A computational survey of maximum atomic spin moment and gap between filled and empty levels in point defects in crystals that contain phosphorus

The table below summarises the maximum atomic spin moment and gap between filled and empty levels of 11 point defects in crystals that contain phosphorus. All values were obtained from PBE0 calculations performed in VASP. The geometries used here were obtained from earlier relaxations with PBE.

| crystal | crystal structure | defect | max. spin moment of an atom (μB) | gap between filled and empty levels (eV) |
|---|---|---|---|---|
| AlGaInP3 | Cm | Al-on-P antisite (next to 2 Al, 1 Ga and 1 In), cell of 36 atoms | 0.172 | 1.3 |
| GaP | wurtzite | Pb-doped, cell of 36 atoms | 0.087 | 1.0 |
| AlGa2In3As3P3 | P31m | In-on-P antisite, cell of 36 atoms | 0.250 | 0.9 |
| AlP | zinc blende | Cd-doped, cell of 54 atoms | 0.074 | 0.8 |
| Ga3In2P5 | Cm | 11.1% Pb | 0.079 | 0.8 |
| In2SbP | P3m1 | P-on-In antisite (next to 1 P and 3 Sb), cell of 36 atoms | 0.102 | 0.4 |
| BaCd2P2 | P-3m1 | P vacancy, cell of 29 atoms | 0.052 | 0.1 |
| Al4InAs2P3 | R3m | Ge-doped, cell of 30 atoms | 0.168 | 0.0 |
| Li3Be4AgP4 | I4mm | P vacancy (site 1 of 3), cell of 23 atoms | 0.110 | 0.0 |
| Al4GaP5 | R3m | P vacancy (site 2 of 5), cell of 29 atoms | 0.151 | 0.0 |
| Al2AsP | P-4m2 | 12.5% Ge | 0.250 | 0.0 |

The 3 crystals that contain arsenic have a mean maximum atomic spin moment of 0.223 μB, compared with 0.103 μB for the remainder. No clear relationship between the maximum atomic spin moment and the gap between filled and empty levels emerges from this table.